The table below lists the volume per atom and density of 12 crystals of space group P4mm, which I calculated with r2SCAN in the unnamed code. The column with the mean atomic mass is determined by the formula of each crystal rather than by the calculations.

| crystal | mean atomic mass (u) | volume per atom (Å³) | density (g/cm³) |
|---|---|---|---|
| TaVSi2As2 | 73.0 | 15.18 | 7.985 |
| Ga2CoNi | 64.3 | 11.72 | 9.102 |
| PtRhRu2 | 125.0 | 13.99 | 14.839 |
| Ge2Sn2TeO | 87.7 | 22.29 | 6.534 |
| TiNbAlW | 87.9 | 16.47 | 8.864 |
| Mg2ZnGeS4 | 39.4 | 17.84 | 3.663 |
| Nb2V2SiGe | 64.7 | 14.99 | 7.171 |
| Sr2NbPbO6 | 57.1 | 15.30 | 6.201 |
| AlRhRuW | 103.7 | 13.96 | 12.338 |
| InBiO2 | 88.9 | 18.44 | 8.011 |
| Cu3Sn2Bi3 | 131.9 | 22.71 | 9.641 |
| NbCrW2P2 | 95.8 | 14.52 | 10.947 |

In general, the density is higher where the mean atomic mass is higher, though not in every case. This does not hold for Ge2Sn2TeO and Ga2CoNi. Although the mean atomic mass of Ge2Sn2TeO is higher (87.7 u compared with 64.3 u), its density of 6.534 g/cm³ is lower than the 9.102 g/cm³ of Ga2CoNi.

Although the atoms of Ge2Sn2TeO are heavier on average, it is the less dense of the two because they take up more room: 22.29 Å³ per atom against 11.72 Å³ for Ga2CoNi. The density ranges from 3.663 g/cm³ for Mg2ZnGeS4 to 14.839 g/cm³ for PtRhRu2.